# The substitution energy and change in volume per atom of point defects in crystals that contain oxygen

The table below lists the substitution energy and change in volume per atom of 18 point defects in crystals that contain oxygen, all calculated with PET-OMat-S in UPET.

```
crystal,crystal structure,defect,substitution energy (eV),change in volume (%)
Ca2In2O5,Ima2,"Hg-doped, cell of 36 atoms",3.5,0.84
Sc2AlInO6,R3,"Cd-doped, cell of 40 atoms",6.1,3.70
ZnCdSnO4,Imma,"In-doped, cell of 28 atoms",1.4,0.24
TiO2,P4_2/mnm,"Ga-doped, cell of 24 atoms",5.4,0.14
SiO2,R32,"C-doped, cell of 27 atoms",6.1,-7.19
CdSO4,Pmn2_1,"Cu-doped, cell of 24 atoms",2.3,-3.16
MgZn3O4,P3m1,"Cu-doped, cell of 32 atoms",4.9,-0.13
HfO2,Pca2_1,"Nb-doped, cell of 24 atoms",3.8,-0.38
AlGa3O6,Cm,"Pb-doped, cell of 30 atoms",4.1,4.94
ZnGaNO,Pca2_1,"As-doped, cell of 32 atoms",2.2,4.81
IrO2,P4_2/mnm,"Er-doped, cell of 24 atoms",-6.2,3.89
Li3PO4,Pmn2_1,"Mg-doped, cell of 32 atoms",1.3,0.52
ScGaCu2O4,P-3m1,"Sn-doped, cell of 32 atoms",6.3,1.09
Ba3Zr2HfO9,P4/mmm,"Sr-doped, cell of 30 atoms",0.1,-1.02
Ba2TiNbO6,P4/mmm,"Ta-doped, cell of 40 atoms",0.8,0.94
LiZn3SbO6,R-3c,"Cd-doped, cell of 44 atoms",3.3,3.01
GeO2,Pbcn,"Sn-doped, cell of 24 atoms",0.3,3.65
MgCdSn2O6,R3,"Ag-doped, cell of 40 atoms",6.2,2.33
```

The change in volume per atom ranges from -7.19 % for C-doped SiO2 to 4.94 % for Pb-doped AlGa3O6. Here the change in volume per atom varies without any evident dependence on the substitution energy. Comparing C-doped SiO2 with Ag-doped MgCdSn2O6 is instructive here: their substitution energy differs only slightly, 6.1 eV against 6.2 eV, while their change in volume per atom is clearly different, -7.19 % against 2.33 %. Defect energies are stated for neutral defects, with atoms exchanged with the pure elements.